**Mean nearest-neighbour distance, elastic constant C33 and formation energy across crystals that contain germanium**

The table lists mean nearest-neighbour distance, elastic constant C33 and formation energy for 15 crystals that contain germanium, calculated with PET-OMat-S in UPET.

```
crystal             mean nearest-neighbour distance (Å)  C33 (GPa)  formation energy (eV/atom)
Si5GeN8 (R-3m)                                    1.827     679.07                       -0.81
Zr2Si3GeN8 (R-3m)                                 1.967     429.22                       -0.79
Ir4Si3Ge (R3)                                     2.479     331.17                       -0.46
HfTiCu2Ge2 (I4mm)                                 2.592     239.30                       -0.44
Al3Ni5Ge2 (P4/mmm)                                2.518     168.06                       -0.42
LaCd2Ge2 (P-3m1)                                  2.830      79.06                       -0.37
TiNi6SiGe5 (P-6m2)                                2.430     321.11                       -0.36
Cu2GePbSe4 (I-4)                                  2.517      60.45                       -0.22
Si4GeC5 (I-4m2)                                   1.906     359.37                       -0.13
NiRuGe4 (R-3m)                                    2.507     173.27                       -0.12
Ge4Sn (I-4m2)                                     2.565      81.19                        0.03
Si5Ge2C3 (I-4m2)                                  2.064     182.43                        0.19
Ge5Sn2C (R3m)                                     2.379     133.55                        0.31
Si5Ge2SnC4 (P3m1)                                 1.991     267.33                        0.32
GeSn3C2 (I-4m2)                                   2.317     110.68                        0.69
```

At the top of the elastic constant C33 range is Si5GeN8 with 679.07 GPa. At the bottom is Cu2GePbSe4 with 60.45 GPa. The table shows elastic constant C33 falling as mean nearest-neighbour distance rises. Crystals with a larger mean nearest-neighbour distance mostly have a lower elastic constant C33.

The tendency does not hold for HfTiCu2Ge2 and GeSn3C2. Despite a larger mean nearest-neighbour distance (2.592 Å against 2.317 Å), HfTiCu2Ge2 has a higher elastic constant C33, 239.30 GPa against 110.68 GPa. Similar mean nearest-neighbour distance does not mean similar elastic constant C33. Ir4Si3Ge: 2.479 Å, 331.17 GPa. Cu2GePbSe4: 2.517 Å, 60.45 GPa.

Calculations of this kind leave open whether each crystal can be made. Some of them exist only on paper.